### Effective hole mass, band gap and effective electron mass across crystals of space group P4mm, calculated values

For 8 crystals of space group P4mm I calculated the effective hole mass, band gap and effective electron mass with LDA in SIESTA. The results are in the table that follows. The geometries come from an earlier relaxation with rev-vdW-DF2. The column with the mean atomic mass comes from the formula alone.

```
crystal  mean atomic mass (u)  hole mass (mₑ)  band gap (eV)  electron mass (mₑ)
CdSn3O4                    67            0.90           0.46                0.93
ScSbO3                     43            0.56           0.49                0.30
MgSn5O6                    59            1.14           0.66                0.40
ZnSn5O6                    63            1.39           0.68                0.39
GeSnO2                     56            1.07           0.70                0.28
AlSbO3                     39            0.43           1.00                0.33
ZnSnO2                     54            1.66           1.44                0.34
MgPbO2                     66            1.31           1.45                0.37
```

The effective electron mass ranges from 0.28 mₑ for GeSnO2 to 0.93 mₑ for CdSn3O4. I see a tendency for the mean atomic mass to follow the effective electron mass: where the effective electron mass is larger, the mean atomic mass is mostly higher too.

Not every crystal fits. Compared with MgPbO2, MgSn5O6 has a larger effective electron mass (0.40 mₑ versus 0.37 mₑ) but a lower mean atomic mass (59 u versus 66 u). A further counterexample is AlSbO3 compared with GeSnO2. The effective electron mass of AlSbO3 is larger (0.33 mₑ vs. 0.28 mₑ), while its mean atomic mass of 39 u is lower than the 56 u I computed for GeSnO2.